Here we turn to 6 crystals of space group I4/m that contain oxygen. Their density and lattice parameter c, as listed in the table, come from calculations with PET-MAD-S 1.6+D3(BJ) performed in UPET.

```
crystal,density (g/cm³),c (Å)
HfTiPb2O6,9.47,8.096
Sr2ZrTiO6,5.34,8.090
Sr2HfTiO6,6.53,8.055
Sr2TiSnO6,5.82,8.001
Sr2ScVO6,5.05,7.888
Ca2ScVO6,3.99,7.831
```

The table shows a general tendency for the lattice parameter c to rise with the density, even if individual crystals depart from it. A comparison of Sr2HfTiO6 with Sr2ZrTiO6 runs the other way. With 6.53 g/cm³ against 5.34 g/cm³, the density of Sr2HfTiO6 is higher, while its lattice parameter c, 8.055 Å against 8.090 Å, is smaller. The highest density in the table, 9.47 g/cm³, belongs to HfTiPb2O6, whereas Ca2ScVO6 has the lowest, 3.99 g/cm³.